Change in volume per atom, distance to the site's neighbours and maximum atomic spin moment of point defects in crystals that contain selenium

What follows are calculated change in volume per atom, distance to the site's neighbours and maximum atomic spin moment for 12 point defects in crystals that contain selenium. I did the calculations in the unnamed plane-wave code at the r2SCAN level.

| crystal | crystal structure | defect | change in volume (%) | mean distance to neighbours (Å) | max. spin moment of an atom (μB) |
|---|---|---|---|---|---|
| MnZn4Se5 | R3m | Al-doped, cell of 30 atoms | -1.0 | 2.4153 | 4.159 |
| PbSe | rock salt | Cr-doped, cell of 54 atoms | -1.3 | 2.7995 | 3.830 |
| Zn3Hg2Se5 | R3m | Fe-doped, cell of 30 atoms | 0.1 | 2.4788 | 3.461 |
| Bi2SeO2 | I4/mmm | 3.85% Ru | -0.2 | 2.3263 | 3.324 |
| Cu2ZnSnSe4 | I-4 | 20% Cr | -1.5 | 2.4099 | 2.894 |
| Nb4VSe8 | P6_3/mmc | S-doped, cell of 26 atoms | -0.3 | 2.4450 | 1.916 |
| MgSe | zinc blende | Ti-doped, cell of 54 atoms | 0.2 | 2.6020 | 1.631 |
| InCuSe2 | I-42d | 25% Ti | -1.8 | 2.5015 | 0.804 |
| ZrSe2 | P2_1/c | 25% Nb | -1.3 | 2.6980 | 0.652 |
| Li2In2SeS3 | C2 | 16.7% P | 1.3 | 2.5650 | 0.445 |
| BaSc2Se4O12 | P-1 | Bi-doped, cell of 38 atoms | 1.5 | 2.0332 | 0.291 |
| Na2H6SeSO10 | P1 | Hg-doped, cell of 40 atoms | 4.7 | 2.6702 | 0.265 |

Cr-doped PbSe comes out on top in distance to the site's neighbours at 2.7995 Å, while Bi-doped BaSc2Se4O12 sits at the bottom with 2.0332 Å. There is no pattern I can make out linking maximum atomic spin moment to distance to the site's neighbours for these crystals.